For 11 crystals that contain sodium, the band gaps given here were calculated with G0W0@PBE, using VASP 6.6.1. The structural parameters on which these values rest were obtained in an earlier relaxation with PBE. Unlike the other columns, the mean atomic mass is obtained from the formula alone and not from the calculations.

| crystal | band gap (eV) | mean atomic mass (u) |
|---|---|---|
| Na3SbSe4 (I-43m) | 2.094 | 63.33 |
| Cs2NaBiF6 (Fm-3m) | 7.736 | 61.18 |
| Na3LiBr4 (P-43m) | 6.987 | 49.44 |
| Rb2NaYF6 (Fm-3m) | 9.959 | 39.68 |
| NaLiBrCl (R3m) | 6.998 | 36.32 |
| KNaCl2 (R-3m) | 7.753 | 33.25 |
| NaLiNb2O6 (R3) | 4.747 | 31.17 |
| Na3LiCl4 (Pm-3m) | 7.926 | 27.21 |
| NaLiCl2O8 (Amm2) | 9.080 | 19.07 |
| Na5Li3O4 (P-43m) | 4.488 | 16.65 |
| NaHO (P2_1/m) | 5.656 | 13.33 |

No consistent relation between the band gap and the mean atomic mass can be seen in these data. The largest band gap in the table belongs to Rb2NaYF6 (9.959 eV), the smallest to Na3SbSe4 (2.094 eV).